# Table of elastic constant C12 and minimum direct gap for crystals of four elements

For 17 crystals of four elements, elastic constant C12 and minimum direct gap were calculated with PBEsol in the unnamed plane-wave code and are tabulated below. The mean atomic mass is not a calculated result but follows from the formula.

| crystal | C12 (GPa) | mean atomic mass (u) | minimum direct gap (eV) |
|---|---|---|---|
| Ba8Bi4H2O (I4/mmm) | 19.4 | 130 | 0.47 |
| KLaHfO4 (P4/nmm) | 33.0 | 60 | 3.51 |
| Mg2Be2TeSe3 (R3m) | 33.7 | 54 | 0.92 |
| Mg2AlAgTe4 (I-42m) | 36.5 | 87 | 1.66 |
| LiMg2GaS4 (I-42m) | 39.7 | 32 | 3.14 |
| Zn5HgSe2S4 (P3m1) | 53.0 | 68 | 0.84 |
| KNaTa2O6 (P4/mmm) | 77.9 | 52 | 2.37 |
| Ba2ScSbO6 (P4/mmm) | 79.9 | 54 | 0.81 |
| AlGaInN3 (P3m1) | 105.3 | 42 | 0.82 |
| Ba2Ti3PbO9 (P-3m1) | 110.8 | 51 | 2.09 |
| ZrTiCo2As2 (P-4m2) | 111.8 | 68 | 1.39 |
| YSc2In2N5 (R3m) | 112.8 | 48 | 1.67 |
| CaZrAl2O6 (P4/mmm) | 118.5 | 28 | 2.42 |
| La2CdSiO6 (R-3) | 130.2 | 51 | 4.14 |
| Ti2GePbO6 (P4/mmm) | 134.5 | 47 | 1.83 |
| Sc2AlGaO6 (P-6m2) | 152.7 | 28 | 3.37 |
| ScGa2InO6 (R3) | 164.4 | 40 | 2.91 |

A higher elastic constant C12 mostly goes with a lower mean atomic mass. One case against the tendency is ZrTiCo2As2 versus LiMg2GaS4: elastic constant C12 111.8 GPa against 39.7 GPa, but mean atomic mass 68 u against 32 u, so the mean atomic mass of ZrTiCo2As2 is higher. La2CdSiO6 is another exception: its elastic constant C12 is higher than that of AlGaInN3 (130.2 GPa against 105.3 GPa), yet its mean atomic mass is higher (51 u against 42 u).

Whether every one of these crystals can be made is not shown by such calculations. Some exist only on paper.